Fermi velocity and density of states near the Fermi level, calculated with TPSS in VASP, for 16 crystals that contain niobium. Values are below. Crystal structures: relaxed with PBE first. The values here were calculated on those. Mean atomic mass is not a calculated result. It follows from the formula.

```
crystal,structure,mean Fermi velocity (×10⁵ m/s),DOS within 0.2 eV of the Fermi level (states/eV per atom),mean atomic mass (u)
NbSiC2,R3m,3.328,0.5,36
NbC,WC type,3.629,0.8,52
Nb2SiN,P4/mmm,5.476,0.6,57
HfNbC2,R-3m,6.327,0.3,74
NbMn,R-3m,4.549,1.0,74
TaNbC2,R-3m,7.421,0.3,74
HfNbN2,P3m1,2.827,0.7,75
TaNbN2,P3m1,3.374,0.2,75
NbCu,R-3m,5.220,0.9,78
TaNbSiC,R3m,4.858,0.7,78
NbAs,WC type,3.393,0.2,84
TaNbP2,Imm2,3.774,0.2,84
HfNb3,P4/mmm,4.154,1.5,114
NbW,R-3m,4.757,1.2,138
NbW,Cmmm,7.058,0.7,138
NbW,CsCl type,7.784,0.6,138
```

Checked density of states near the Fermi level against mean atomic mass. No clear relation in this set. Mean density of states near the Fermi level for the 4 crystals that contain tantalum: 0.3 states/eV per atom. For the rest: 0.8 states/eV per atom.